# Computed density and mean nearest-neighbour distance across crystals that contain tin

Using tblite with GFN1-xTB, we computed the density and mean nearest-neighbour distance for a set of 11 crystals that contain tin, listed in the table that follows. Mean atomic masses are included for reference. They come from the formulas, not from the calculations.

| crystal | mean atomic mass (u) | density (g/cm³) | mean nearest-neighbour distance (Å) |
|---|---|---|---|
| Ge3Sn4C (P-43m) | 88.09 | 6.1 | 2.36 |
| Ge3SnC4 (C2/m) | 48.08 | 6.0 | 1.79 |
| Ge11Sn5 (P3m1) | 87.03 | 5.4 | 2.52 |
| Ge4Sn (C2/m) | 81.85 | 5.3 | 2.50 |
| Si3Ge11Sn2 (Pm) | 70.04 | 4.7 | 2.48 |
| Si2Ge5Sn (P-42m) | 67.25 | 4.6 | 2.49 |
| Si4Ge7Sn (P3m1) | 61.62 | 4.2 | 2.48 |
| Si5Sn3 (P-43m) | 62.07 | 4.0 | 2.47 |
| Si4GeSn (P-1) | 50.61 | 3.5 | 2.43 |
| Si11Sn (C222) | 35.64 | 3.4 | 2.56 |
| Si7Sn (Cmm2) | 39.41 | 2.7 | 2.43 |

Sorting by mean nearest-neighbour distance leaves the density without a clear pattern. Si11Sn stands out with the largest mean nearest-neighbour distance in the table (2.56 Å), and Ge3SnC4 has the smallest mean nearest-neighbour distance (1.79 Å).